## Calculated lattice thermal conductivity at 300 K and volume per atom of crystals that contain indium

This table holds calculated lattice thermal conductivity at 300 K and volume per atom for 8 crystals that contain indium. The method was r2SCAN, and the program was the unnamed code.

| crystal | structure | lattice thermal conductivity at 300 K (W/(m K)) | volume per atom (Å³) |
|---|---|---|---|
| Al2In3N5 | R3m | 47.6 | 13.452 |
| Al3InSb4 | Pmm2 | 20.4 | 30.767 |
| AlGaIn4As6 | P3m1 | 15.4 | 26.570 |
| AlGa2InP4 | P3m1 | 40.9 | 21.648 |
| Al3InN4 | Amm2 | 82.8 | 11.633 |
| AlIn2Sb3 | P3m1 | 13.8 | 33.193 |
| AlInP2 | Pmn2_1 | 31.3 | 22.965 |
| GaIn3As4 | Pmm2 | 16.7 | 26.962 |

Top of the range in lattice thermal conductivity at 300 K: Al3InN4, 82.8 W/(m K). Bottom: AlIn2Sb3, 13.8 W/(m K). A larger volume per atom usually goes with a lower lattice thermal conductivity at 300 K in this table. Compare Al3InSb4 and AlGaIn4As6. Al3InSb4 has the larger volume per atom, 30.767 Å³ against 26.570 Å³. Its lattice thermal conductivity at 300 K, 20.4 W/(m K), is still higher than the 15.4 W/(m K) of AlGaIn4As6.